Here we have 15 crystals that contain cadmium. Their band gaps were computed with HSE06@PBE, using GPAW 26.7.0. The crystal structures had been relaxed beforehand, using PBEsol. The mean atomic mass in the table is not a calculated result: it follows directly from the chemical formula.

| crystal | structure | mean atomic mass (u) | band gap (eV) |
|---|---|---|---|
| Mg4CdO5 | Cm | 29 | 3.4 |
| CdCO3 | Pnma | 34 | 4.2 |
| CaCdF4 | Cmmm | 38 | 6.6 |
| CdCN2 | I-42d | 38 | 3.7 |
| CdPtH6 | R-3 | 39 | 1.7 |
| MgZn2CdS4 | Amm2 | 49 | 3.0 |
| MgCdS2 | R3m | 50 | 2.9 |
| Be3CdSe3S | R3m | 51 | 3.5 |
| CdPtF6 | R-3 | 53 | 4.4 |
| Zn6Cd2Se3S5 | P3m1 | 63 | 1.7 |
| Mg3CdHg4O8 | Pm | 70 | 0.7 |
| ZnCdSeS | I2_12_12_1 | 72 | 2.1 |
| Zn2CdSe3 | P6_3mc | 80 | 1.8 |
| CdPbSe2 | R3m | 119 | 1.5 |
| Cd2HgTe3 | I-4m2 | 135 | 0.9 |

For the band gap, the extremes are CaCdF4 (6.6 eV) and Mg3CdHg4O8 (0.7 eV). As a rule, crystals with a larger band gap here have a lower mean atomic mass, though not every pair follows it. Look at CdPtF6 and Mg4CdO5 to see that the rule is not strict: CdPtF6 has a larger band gap (4.4 eV against 3.4 eV), but a higher mean atomic mass (53 u against 29 u).